## Computed data for crystals of space group I4/mmm: effective electron mass and band gap

We calculated the effective electron mass and band gap of 8 crystals of space group I4/mmm with PBE in CP2K. The table collects the results. Before the calculations, each structure was relaxed with PBEsol. The mean atomic mass follows from the formula and is not a calculated result.

| crystal | mean atomic mass (u) | electron mass (mₑ) | band gap (eV) |
|---|---|---|---|
| Cs2GePbI4Br2 | 121 | 0.09 | 0.54 |
| Bi2SeO2 | 106 | 0.16 | 0.55 |
| Cs2GePbI2Br4 | 112 | 0.09 | 0.62 |
| Ca4As2O | 47 | 0.25 | 1.18 |
| Li2PtH4 | 30 | 0.35 | 1.74 |
| Ba4ZrTiSn2O12 | 56 | 0.29 | 2.01 |
| Al2GaN3 | 28 | 0.46 | 2.57 |
| Li3IBr2 | 51 | 0.35 | 4.43 |

As a tendency, a lower mean atomic mass is found together with a larger effective electron mass. Ba4ZrTiSn2O12 runs against this tendency: its effective electron mass is larger than that of Ca4As2O (0.29 mₑ vs. 0.25 mₑ), but its mean atomic mass is higher (56 u vs. 47 u). Crystals that contain bromine (3 in the table) average 0.18 mₑ in effective electron mass, the others 0.30 mₑ.

Band gaps from PBE typically fall below measured values.